## Calculated formation energy and volume per atom of crystals of space group R3m that contain tin

Calculations with PBEsol in the unnamed code provided the formation energy and volume per atom of 8 crystals of space group R3m that contain tin, which are summarized in the table below. Note on the table: the mean atomic mass follows from the formula and is not an output of the calculations.

| crystal | formation energy (eV/atom) | volume per atom (Å³) | mean atomic mass (u) |
|---|---|---|---|
| SiSn2Pb | 0.23 | 32.305 | 118.18 |
| Ge5Sn2Pb3 | 0.19 | 30.407 | 122.22 |
| MgSnAs2 | −0.22 | 27.526 | 73.21 |
| SnPbSeS | −0.50 | 25.931 | 109.24 |
| Si5Sn3 | 0.13 | 25.099 | 62.07 |
| Si5GeSn2 | 0.12 | 23.704 | 56.31 |
| Si3GeSn | 0.11 | 23.200 | 55.12 |
| TaSi8SnC10 | −0.02 | 11.229 | 32.22 |

Among these crystals, SiSn2Pb has the largest volume per atom (32.305 Å³), while TaSi8SnC10 has the smallest (11.229 Å³). The volume per atom and the mean atomic mass tend to rise together: a larger volume per atom usually comes with a higher mean atomic mass. An exception is found in SiSn2Pb and Ge5Sn2Pb3. The volume per atom is 32.305 Å³ for SiSn2Pb and 30.407 Å³ for Ge5Sn2Pb3, so SiSn2Pb has the larger volume per atom, while its mean atomic mass, 118.18 u, is lower than that of Ge5Sn2Pb3, 122.22 u. The 3 crystals that contain lead have a mean volume per atom of 29.548 Å³, the others one of 22.152 Å³.